The following table gives calculated values for 9 crystals that contain silicon: the volume per atom and density, obtained with optB88-vdW in CP2K 2026.2. Unlike the other columns, the mean atomic mass comes from the formula alone and was not calculated.

| crystal | structure | volume per atom (Å³) | density (g/cm³) | mean atomic mass (u) |
|---|---|---|---|---|
| Hf2Ni3Si4 | Cmce | 13.65 | 8.723 | 72 |
| SiSeS | Ima2 | 26.76 | 2.878 | 46 |
| SiSnPb4 | P3m1 | 39.02 | 6.920 | 163 |
| TiTaSi2Ge2 | F222 | 15.76 | 7.554 | 72 |
| Ti7SiC8 | P3m1 | 11.93 | 3.994 | 29 |
| Si3C | P2/m | 15.30 | 2.613 | 24 |
| ZnAu2SiSe4 | I-4 | 24.77 | 6.732 | 100 |
| SiC | zinc blende | 10.48 | 3.175 | 20 |
| Ta2Si4Ge3C3 | P3m1 | 14.78 | 6.817 | 61 |

Of the crystals in the table, SiSnPb4 has the largest volume per atom (39.02 Å³) and SiC has the smallest volume per atom (10.48 Å³). Crystals with a larger volume per atom tend to have a higher mean atomic mass as well, though not without exception. Not every pair follows the tendency. SiSeS has the larger volume per atom (26.76 Å³, compared with 13.65 Å³ for Hf2Ni3Si4), yet its mean atomic mass is lower (46 u, compared with 72 u). Averaged over the 4 crystals that contain carbon, the volume per atom comes to 13.12 Å³, compared with 23.99 Å³ for the rest.